**Surface energy and maximum atomic spin moment of films with (001) faces that contain cobalt**

For each of 6 films with (001) faces that contain cobalt, surface energy and maximum atomic spin moment are given. These were obtained with PBE, run in GPAW.

\begin{tabular}{lrrrr}
\hline
crystal & crystal structure & film & surface energy (J/m²) & max. spin moment of an atom (μB) \\
\hline
CoAs(001) & Pnma & 5.9 Å & 1.080 & 0.00 \\
Al2CoNi(001) & Cmcm & 8.2 Å & 1.694 & 0.00 \\
Co3Ir2(001) & Immm & 6.5 Å & 2.743 & 1.79 \\
Co3Se4(001) & C2/m & 10.7 Å & 1.018 & 0.89 \\
Co(001) & Fd-3m & 7.6 Å & 3.179 & 1.88 \\
CoCu2(001) & I4/mmm & 22.5 Å & 1.485 & 1.67 \\
\hline
\end{tabular}

A tendency is seen: as the maximum atomic spin moment rises, the surface energy mostly rises with it. Compare Co3Se4(001) (maximum atomic spin moment 0.89 μB, surface energy 1.018 J/m²) with Al2CoNi(001) (maximum atomic spin moment 0.00 μB, surface energy 1.694 J/m²). Co3Se4(001) has the larger maximum atomic spin moment, yet the lower surface energy.